**Values of densities of states near the Fermi level obtained for crystals that contain strontium**

The table below lists the densities of states near the Fermi level of 8 crystals that contain strontium, as calculated with PW91 in VASP. Relaxation of the crystal structures had been carried out beforehand with PBEsol. Unlike the other columns, the mean atomic mass was taken from the formula rather than calculated.

```
crystal	DOS within 0.2 eV of the Fermi level (states/eV per atom)	mean atomic mass (u)
BaSrRu2O6 (Amm2)	0.65	52.31
SrAlGa (P-6m2)	0.53	61.44
BaSrRu2O6 (Imm2)	0.53	52.31
Sr2RuO4 (I4/mmm)	0.48	48.62
SrVO3 (cubic perovskite)	0.32	37.31
Sr2TiNbO6 (P4/mmm)	0.21	41.20
SrSi2 (R-3m)	0.21	47.93
SrCaCu2O4 (P4/mmm)	0.18	39.85
```

Crystals with a higher mean atomic mass tended to have a higher density of states near the Fermi level as well. One exception was SrAlGa, whose mean atomic mass of 61.44 u was higher than the 52.31 u of BaSrRu2O6 (Amm2), while its density of states near the Fermi level, 0.53 states/eV per atom, was lower than that of BaSrRu2O6 (Amm2), 0.65 states/eV per atom. The 3 crystals that contain ruthenium had a mean density of states near the Fermi level of 0.55 states/eV per atom, compared with 0.29 states/eV per atom for the others.